Listed here are 10 crystals that contain sulfur together with their mean nearest-neighbour distance and band gap, which were computed with PBE+D3 using VASP. Unlike the other columns, the mean atomic mass is derived from the formula rather than calculated.

```
crystal             mean atomic mass (u)  mean nearest-neighbour distance (Å)  band gap (eV)
Cd2SeS (P4/mmm)                     84.0                                2.785            0.0
Cu2TeS (P4mm)                       71.7                                2.378            0.0
Ga4TeSeS2 (P3m1)                    68.7                                2.449            0.4
Mg2Ge2SeC2S (Fmm2)                  41.1                                2.139            0.5
Be3CdSeS3 (R3m)                     39.3                                2.172            0.9
GaInS2 (P6_3mc)                     62.2                                2.447            0.9
AgGaS2 (I-42d)                      60.4                                2.350            1.0
Al2SeS (R3m)                        41.2                                2.389            1.4
ZnBe3SeS3 (R3m)                     33.4                                2.150            1.5
Rb2S (P6_3/mmc)                     67.7                                3.365            2.0
```

The mean nearest-neighbour distance ranges from 2.139 Å for Mg2Ge2SeC2S up to 3.365 Å for Rb2S. In general, a higher mean atomic mass goes along with a larger mean nearest-neighbour distance in this set.

This is not without exceptions. Cu2TeS, whose mean atomic mass of 71.7 u is higher than that of GaInS2 (62.2 u), has a mean nearest-neighbour distance of 2.378 Å, which is smaller than the 2.447 Å of GaInS2. Although the mean atomic mass of Ga4TeSeS2 (68.7 u) is almost equal to that of Rb2S (67.7 u), their mean nearest-neighbour distances differ markedly, at 2.449 Å and 3.365 Å.